# Results for crystals of space group Pm: maximum zone-centre phonon frequency without LO shift, longitudinal speed of sound and shear modulus

For 19 crystals of space group Pm, the maximum zone-centre phonon frequency without LO shift, longitudinal speed of sound and shear modulus were calculated in UPET at the PET-OMAD-S level and are listed in the table.

```
crystal      max. phonon at Γ, no LO shift (cm⁻¹)  longitudinal speed of sound (km/s)  shear modulus (GPa)
Mg6Te3Se2S                                 321.88                               4.101                   13
Cd4Te2SeS                                  259.13                               3.402                   14
TaNbTe5                                    227.70                               3.570                   20
Zn5Hg3S8                                   329.55                               4.175                   24
Al2Ga2SbN3                                 771.74                               4.970                   34
Al2Ga2SbAs3                                353.77                               4.816                   35
Li6MoSiO8                                  879.48                               6.207                   36
ScNbVMo                                    266.54                               5.069                   38
Sc3Ga3In2N8                                657.05                               6.328                   51
Ti3VSi3Ge                                  405.09                               6.220                   51
ZnIn2SnN4                                  605.84                               5.541                   55
Hf2TiIrSi4                                 436.28                               4.915                   59
Al2Ga2PN3                                  733.06                               7.290                   63
AlGa4In3N8                                 754.12                               6.461                   75
HfTi2MoSi8                                 444.33                               6.664                   85
ZrTi3Si4                                   443.17                               7.505                   94
TaNbC2                                     753.66                               6.423                  120
Ta2VCN2                                    747.14                               6.402                  152
Ta2WCN2                                    755.72                               6.062                  167
```

Of all entries, Ta2WCN2 reaches the highest shear modulus with 167 GPa, while Mg6Te3Se2S stays at 13 GPa, the lowest value listed. There is a general tendency for the shear modulus to be higher in crystals where the longitudinal speed of sound is higher. Al2Ga2PN3 goes against this tendency. Its longitudinal speed of sound is higher than that of Ta2WCN2 (7.290 km/s against 6.062 km/s), yet its shear modulus is lower (63 GPa against 167 GPa). Li6MoSiO8 and Hf2TiIrSi4 also go against the trend: Li6MoSiO8 has the higher longitudinal speed of sound (6.207 km/s against 4.915 km/s), yet its shear modulus is lower than that of Hf2TiIrSi4 (36 GPa against 59 GPa). The longitudinal speed of sound hardly separates Sc3Ga3In2N8 (6.328 km/s) from Ta2VCN2 (6.402 km/s). The shear modulus does, at 51 GPa against 152 GPa. The mean shear modulus is 146 GPa for the 3 crystals that contain carbon and 47 GPa for all others.